**Films that contain titanium: mean nearest-neighbour distance and surface energy**

The table below lists the mean nearest-neighbour distance and surface energy of 13 films that contain titanium, calculated with EAM in LAMMPS 22 Jul 2025.

```json
[
  {"crystal": "TiFe2Mo(110)", "crystal structure": "P4/mmm", "film": "8.3 Å", "mean nearest-neighbour distance (Å)": 2.58, "surface energy (J/m²)": 1.98},
  {"crystal": "TiTa2(0001)", "crystal structure": "P-3m1", "film": "8.5 Å", "mean nearest-neighbour distance (Å)": 2.73, "surface energy (J/m²)": 2.35},
  {"crystal": "TiAg(100)", "crystal structure": "P4/nmm", "film": "5.8 Å", "mean nearest-neighbour distance (Å)": 2.82, "surface energy (J/m²)": 1.30},
  {"crystal": "Ti2Ag(001)", "crystal structure": "I4/mmm", "film": "12.1 Å", "mean nearest-neighbour distance (Å)": 2.91, "surface energy (J/m²)": 1.65},
  {"crystal": "TiTa2W3(100)", "crystal structure": "P2/m", "film": "5.6 Å", "mean nearest-neighbour distance (Å)": 2.68, "surface energy (J/m²)": 2.79},
  {"crystal": "TiTa(010)", "crystal structure": "Cmmm", "film": "11.5 Å", "mean nearest-neighbour distance (Å)": 2.81, "surface energy (J/m²)": 1.65},
  {"crystal": "TiAl(110)", "crystal structure": "P4/mmm", "film": "12.0 Å", "mean nearest-neighbour distance (Å)": 2.81, "surface energy (J/m²)": 1.18},
  {"crystal": "ZrTi(100)", "crystal structure": "Pmmn", "film": "7.6 Å", "mean nearest-neighbour distance (Å)": 2.97, "surface energy (J/m²)": 1.56},
  {"crystal": "TiAu4(001)", "crystal structure": "I4/m", "film": "7.9 Å", "mean nearest-neighbour distance (Å)": 2.82, "surface energy (J/m²)": 1.06},
  {"crystal": "TiW3(010)", "crystal structure": "Cmmm", "film": "4.5 Å", "mean nearest-neighbour distance (Å)": 2.73, "surface energy (J/m²)": 2.23},
  {"crystal": "TiW(100)", "crystal structure": "P2_1/m", "film": "8.2 Å", "mean nearest-neighbour distance (Å)": 2.72, "surface energy (J/m²)": 2.29},
  {"crystal": "TiAl4Cu(010)", "crystal structure": "Amm2", "film": "5.9 Å", "mean nearest-neighbour distance (Å)": 2.74, "surface energy (J/m²)": 1.12},
  {"crystal": "TiW2(100)", "crystal structure": "Fmmm", "film": "7.9 Å", "mean nearest-neighbour distance (Å)": 2.71, "surface energy (J/m²)": 2.46}
]
```

The surface energy ranges from 1.06 J/m² for TiAu4(001) up to 2.79 J/m² for TiTa2W3(100). In most cases a crystal with a higher surface energy than another has a smaller mean nearest-neighbour distance. TiAl4Cu(010) and Ti2Ag(001) break the rule: Ti2Ag(001) has a higher surface energy (1.65 J/m² against 1.12 J/m²) and still a larger mean nearest-neighbour distance (2.91 Å against 2.74 Å). Mean surface energy: 2.44 J/m² for the 4 crystals that contain tungsten, 1.54 J/m² for all others.